**Computed mean nearest-neighbour distance and maximum zone-centre phonon frequency without LO shift across crystals of space group Amm2**

This table holds calculated mean nearest-neighbour distance and maximum zone-centre phonon frequency without LO shift for 12 crystals of space group Amm2. The method was PET-MAD-S 1.6+D3(BJ), and the program was UPET.

```
crystal    mean nearest-neighbour distance (Å)  max. phonon at Γ, no LO shift (cm⁻¹)
Al2B4PN5                                 1.476                               1689.08
Al2B4AsN5                                1.485                               1673.75
AlGa2B3N6                                1.561                               1489.85
GaB5P2N4                                 1.567                               1420.49
TiMoN2F4                                 1.793                               1100.51
AlB5Sb6                                  2.175                                802.17
ScNbF8                                   1.949                                720.51
AlInB2P4                                 2.134                                680.90
MoGeP2F4                                 1.894                                671.98
Al4SbAs3                                 2.478                                375.92
Mg3Cd5Te8                                2.792                                280.70
Hg4Te2SeS                                2.661                                231.44
```

A larger mean nearest-neighbour distance usually goes with a lower maximum zone-centre phonon frequency without LO shift in this table. The trend fails for AlB5Sb6 against MoGeP2F4. Mean nearest-neighbour distance: 2.175 Å and 1.894 Å. Maximum zone-centre phonon frequency without LO shift: 802.17 cm⁻¹ and 671.98 cm⁻¹. The maximum zone-centre phonon frequency without LO shift of AlB5Sb6 is higher despite the larger mean nearest-neighbour distance.

The maximum zone-centre phonon frequency without LO shift spans from 231.44 cm⁻¹ for Hg4Te2SeS to 1689.08 cm⁻¹ for Al2B4PN5. Split the table by whether the crystals contain nitrogen. The 5 that do have a mean maximum zone-centre phonon frequency without LO shift of 1474.74 cm⁻¹. The others have 537.66 cm⁻¹.